We start with 10 films with (11-20) faces. Their minimum direct gap and surface energy were calculated with AM05 in SIESTA 5.4.2, and the table shows the results.

```
crystal          crystal structure    film  minimum direct gap (eV)  surface energy (J/m²)
GaIn2Sb3(11-20)               P3m1   6.8 Å                     0.63                  0.438
Cd2SeS(11-20)                 P3m1   8.4 Å                     1.91                  0.286
AlP(11-20)                wurtzite   9.6 Å                     1.84                  0.861
SbAs(11-20)                    R3m   6.1 Å                     0.50                  0.503
MgZnSe2(11-20)                P3m1   4.1 Å                     3.19                  0.336
AlN(11-20)                wurtzite   7.8 Å                     2.89                  2.522
CsClO3(11-20)                  R3m   9.5 Å                     4.93                  0.137
Ca2SbBr(11-20)               P-6m2  10.6 Å                     1.32                  0.109
Hg2TeS(11-20)                  R3m   6.6 Å                     1.19                  0.212
ZnTe(11-20)               wurtzite  12.8 Å                     2.00                  0.268
```

At one end of the range is CsClO3(11-20), whose minimum direct gap is largest in the table at 4.93 eV, and at the other end is SbAs(11-20), whose minimum direct gap is smallest, at 0.50 eV. We looked for a connection between minimum direct gap and surface energy in these data but found none that is clear. Taking the mean minimum direct gap of the 3 crystals that contain antimony gives 0.82 eV, and the same mean for all the others gives 2.56 eV.